## Crystals that contain tantalum: Young's modulus, bulk modulus and transverse speed of sound

We start from a table of 14 crystals that contain tantalum. The columns give the Young's modulus, bulk modulus and transverse speed of sound, which were obtained from rev-vdW-DF2 calculations run in CP2K 2026.2. The mean atomic mass needs no calculation of the electronic structure. The formula is enough to give it.

| crystal | structure | Young's modulus (GPa) | mean atomic mass (u) | bulk modulus (GPa) | transverse speed of sound (km/s) |
|---|---|---|---|---|---|
| Ta3InC | Pm-3m | 8 | 133.94 | 202.8 | 0.43 |
| TaPd3 | Cu3Au type | 157 | 125.05 | 218.9 | 2.05 |
| HfTaGe2 | P4/mmm | 158 | 126.17 | 132.4 | 2.35 |
| Ta3Nb | Fm-3m | 163 | 158.94 | 191.1 | 2.03 |
| TaNbW2 | F-43m | 213 | 160.38 | 248.1 | 2.22 |
| TaW | Cmmm | 219 | 182.39 | 250.6 | 2.12 |
| TaW | CsCl type | 224 | 182.39 | 252.3 | 2.14 |
| SrTaO3 | cubic perovskite | 230 | 63.31 | 191.6 | 3.32 |
| TaNbN | P4/nmm | 296 | 95.95 | 263.4 | 3.04 |
| TaW2Mo | F-43m | 324 | 161.15 | 274.6 | 2.74 |
| TaB2 | P6/mmm | 488 | 67.52 | 305.0 | 4.01 |
| ZrTaC2 | R-3m | 498 | 74.05 | 283.4 | 4.46 |
| HfTaC2 | P4/mmm | 530 | 95.87 | 295.4 | 4.00 |
| TaC | rock salt | 563 | 96.48 | 335.4 | 3.98 |

If we sort by Young's modulus, TaC comes out on top with 563 GPa and Ta3InC ends up last with 8 GPa. There is a clear tendency here: where the transverse speed of sound is higher, the Young's modulus is usually higher too. Compare HfTaGe2 and TaW (Cmmm). HfTaGe2 has the higher transverse speed of sound, 2.35 km/s against 2.12 km/s. But its Young's modulus, 158 GPa, is lower than the 219 GPa of TaW (Cmmm). Among the crystals, 4 contain carbon. Their Young's modulus averages 400 GPa, and that of the other crystals averages 247 GPa.